Band gap, electron affinity and ionisation energy of films with (001) faces that contain oxygen

This entry holds the band gap, electron affinity and ionisation energy of 11 films with (001) faces that contain oxygen, as calculated with LAK in VASP 6.6.1. The crystal structures had been relaxed with PBE before these calculations.

```
crystal       crystal structure                   film  band gap (eV)  electron affinity (eV)  ionisation energy (eV)
SnO2(001)              I4_1/amd                 10.4 Å            0.3                   6.381                    6.64
ZnSn2O5(001)               Cmcm                  5.2 Å            0.4                   6.012                    6.37
NiWO4(001)                 P2/c                  9.9 Å            2.0                   5.921                    7.90
GeO2(001)              P4_12_12                  5.5 Å            2.6                   5.903                    8.54
ZrSnO4(001)            I4_1/amd                  3.4 Å            0.9                   5.627                    6.56
Ag2SO4(001)                Fddd                 15.3 Å            1.7                   4.755                    6.42
TiO2(001)                  C2/m                 19.0 Å            3.0                   4.298                    7.31
LiAlO2(001)            P4_12_12                  4.7 Å            4.0                   2.418                    6.42
LuScO3(001)                C2/m                  5.9 Å            4.0                   2.347                    6.38
KClO4(001)                    –  7 Å, O at the surface            6.2                   1.746                    7.93
LuNbO4(001)                P2_1                  5.3 Å            2.7                   1.419                    4.15
```

In this table I see no clear relation between ionisation energy and electron affinity. ZnSn2O5(001) and LuScO3(001) have nearly the same ionisation energy (6.37 eV and 6.38 eV), but their electron affinities differ clearly, 6.012 eV against 2.347 eV.